A table of transverse speed of sound, longitudinal speed of sound and Young's modulus for crystals that contain tantalum

For 10 crystals that contain tantalum, the transverse speed of sound, longitudinal speed of sound and Young's modulus given below were calculated with EAM in LAMMPS.

```
crystal,structure,transverse speed of sound (km/s),longitudinal speed of sound (km/s),Young's modulus (GPa)
Ta4Co2WMo,P4/mmm,1.881,4.01,140.8
TaW,Imma,2.417,4.60,275.3
Ta5W4Mo,P4/mmm,2.407,4.64,262.3
Ta4Co7Ni,C2/m,2.357,4.72,188.9
TiTaFe2,Heusler,2.342,4.85,151.6
Ta3WMo2,Amm2,2.503,4.88,251.7
Ta3WMo3,R3m,2.615,5.02,260.4
TaW2Mo,C2/c,2.731,5.11,319.1
TaAl10Cu,R-3,2.318,5.12,63.8
TaWMo4,Cmme,3.008,5.68,305.6
```

The Young's modulus ranges from 63.8 GPa for TaAl10Cu to 319.1 GPa for TaW2Mo. Crystals with a higher transverse speed of sound tend to have a higher Young's modulus as well. Compared with Ta5W4Mo, Ta3WMo2 has a higher transverse speed of sound (2.503 km/s against 2.407 km/s) but a lower Young's modulus (251.7 GPa against 262.3 GPa), contrary to the trend. Ta4Co7Ni and TaAl10Cu are almost alike in transverse speed of sound, at 2.357 km/s and 2.318 km/s, while their values of Young's modulus, 188.9 GPa and 63.8 GPa, are well apart.